**Calculated Poisson's ratio, Grüneisen parameter and elastic constant C33 for crystals of two elements**

The table below lists the Poisson's ratio, Grüneisen parameter and elastic constant C33 of 7 crystals of two elements, all calculated with PET-OMAD-S in UPET 0.3.1.

| crystal | structure | Poisson's ratio | Grüneisen parameter at 300 K | C33 (GPa) |
|---|---|---|---|---|
| ZnS | wurtzite | 0.299 | 0.984 | 145.3 |
| Al3Ag | P4/mmm | 0.329 | 2.264 | 158.6 |
| PdSb | NiAs type | 0.381 | 2.084 | 164.9 |
| ZnPt | P4/mmm | 0.340 | 2.406 | 230.6 |
| Nb2Mo | I4/mmm | 0.365 | 1.425 | 286.0 |
| BAs | wurtzite | 0.200 | 0.212 | 347.2 |
| SiC | P-6m2 | 0.213 | 0.926 | 533.2 |

Sorted from the largest Grüneisen parameter to the smallest Grüneisen parameter, the list starts with ZnPt at 2.406 and ends with BAs at 0.212. Most crystals with a larger Grüneisen parameter also show a higher Poisson's ratio, but this holds as a tendency rather than a rule. The tendency does not hold for Al3Ag and Nb2Mo. The Grüneisen parameter of Al3Ag is larger, 2.264 compared with 1.425, but its Poisson's ratio, 0.329, is lower than that of Nb2Mo, 0.365.